### Maximum zone-centre phonon frequency without LO shift and shear modulus across crystals that contain lanthanum

Using SevenNet with SevenNet-l3i5, the maximum zone-centre phonon frequency without LO shift and shear modulus were calculated for 16 crystals that contain lanthanum, and the results are collected below.

<table>
<tr><th>crystal</th><th>structure</th><th>max. phonon at Γ, no LO shift (cm⁻¹)</th><th>shear modulus (GPa)</th></tr>
<tr><td>LaDyNi2C4</td><td>Amm2</td><td>1341.3</td><td>59</td></tr>
<tr><td>NaLaSi2O6</td><td>P4/mmm</td><td>893.5</td><td>92</td></tr>
<tr><td>La2MgSiO6</td><td>P4/mmm</td><td>886.5</td><td>100</td></tr>
<tr><td>La2AlRuO6</td><td>P4/mmm</td><td>731.4</td><td>58</td></tr>
<tr><td>LaYMn2O6</td><td>P-3m1</td><td>728.2</td><td>56</td></tr>
<tr><td>La2MnSiO6</td><td>P-1</td><td>712.6</td><td>44</td></tr>
<tr><td>La3TiAl2O9</td><td>P4/mmm</td><td>687.4</td><td>91</td></tr>
<tr><td>NaLaTa2O6</td><td>P4/mmm</td><td>674.8</td><td>58</td></tr>
<tr><td>CaLaRu2O6</td><td>Fm-3m</td><td>665.7</td><td>46</td></tr>
<tr><td>CsLaBi2O7</td><td>P4/mmm</td><td>635.2</td><td>26</td></tr>
<tr><td>LaInCu2O4</td><td>C2/m</td><td>631.4</td><td>26</td></tr>
<tr><td>LaAlO3</td><td>cubic perovskite</td><td>630.3</td><td>113</td></tr>
<tr><td>LaFe3Si2</td><td>P6/mmm</td><td>378.1</td><td>45</td></tr>
<tr><td>La3GaO</td><td>Pm-3m</td><td>283.0</td><td>19</td></tr>
<tr><td>La3SnO</td><td>Pm-3m</td><td>248.7</td><td>17</td></tr>
<tr><td>LaWSb3</td><td>Pbcm</td><td>183.3</td><td>26</td></tr>
</table>

A higher shear modulus is, for the most part, accompanied by a higher maximum zone-centre phonon frequency without LO shift. LaAlO3 and LaYMn2O6 run against this tendency. The shear modulus of LaAlO3 is higher (113 GPa against 56 GPa), yet its maximum zone-centre phonon frequency without LO shift is lower (630.3 cm⁻¹ against 728.2 cm⁻¹). With shear modulus values of 59 GPa and 58 GPa, LaDyNi2C4 and NaLaTa2O6 are close in this respect. Their maximum zone-centre phonon frequency without LO shift, however, is 1341.3 cm⁻¹ and 674.8 cm⁻¹ respectively. Of all entries, the maximum zone-centre phonon frequency without LO shift is highest for LaDyNi2C4, at 1341.3 cm⁻¹, and lowest for LaWSb3, at 183.3 cm⁻¹.